Table of mean nearest-neighbour distance and density for crystals that contain chromium

MACE calculations with MACE-MPA-0 gave the mean nearest-neighbour distance and density of the 14 crystals that contain chromium in the table. Mean atomic masses come from the chemical formulas, not from the calculations.

| crystal | structure | mean nearest-neighbour distance (Å) | density (g/cm³) | mean atomic mass (u) |
|---|---|---|---|---|
| CsCrS2 | R-3m | 2.69 | 4.5 | 62.26 |
| NaCrSe2 | R-3m | 2.68 | 4.5 | 58.23 |
| Cr2Mo5 | Fmmm | 2.61 | 9.4 | 83.39 |
| NbCr2 | P6_3/mmc | 2.58 | 7.7 | 65.63 |
| Mn3Cr3Ge2 | P-6m2 | 2.50 | 8.0 | 58.26 |
| Cr3Ag2TeSe5S | P31m | 2.47 | 6.5 | 77.19 |
| CrAlCo2 | Heusler | 2.47 | 7.0 | 49.21 |
| MgCr2S4 | spinel | 2.43 | 3.2 | 36.65 |
| Cr3Ga | Pm-3n | 2.37 | 7.6 | 56.43 |
| K4CrPtF12 | R-3m | 2.16 | 3.3 | 35.08 |
| NaLi2CrF6 | Fm-3m | 2.16 | 2.4 | 20.29 |
| La2VCrO6 | P4/mmm | 2.13 | 6.5 | 47.68 |
| Ca2CrReO6 | Fm-3m | 2.12 | 5.7 | 41.44 |
| CrB | Cmcm | 1.96 | 6.3 | 31.40 |

The density is highest for Cr2Mo5 (9.4 g/cm³) and lowest for NaLi2CrF6 (2.4 g/cm³). Sorting by mean atomic mass roughly sorts by density as well, with higher densities mostly among crystals of higher mean atomic mass.

An exception: CsCrS2 has a higher mean atomic mass than CrAlCo2 (62.26 u against 49.21 u), yet its density is lower (4.5 g/cm³ against 7.0 g/cm³). Density is mean atomic mass divided by volume per atom. For CsCrS2 the heavier atoms are outweighed by a larger volume, 22.9 Å³ compared with 11.6 Å³ for CrAlCo2, so CsCrS2 is less dense.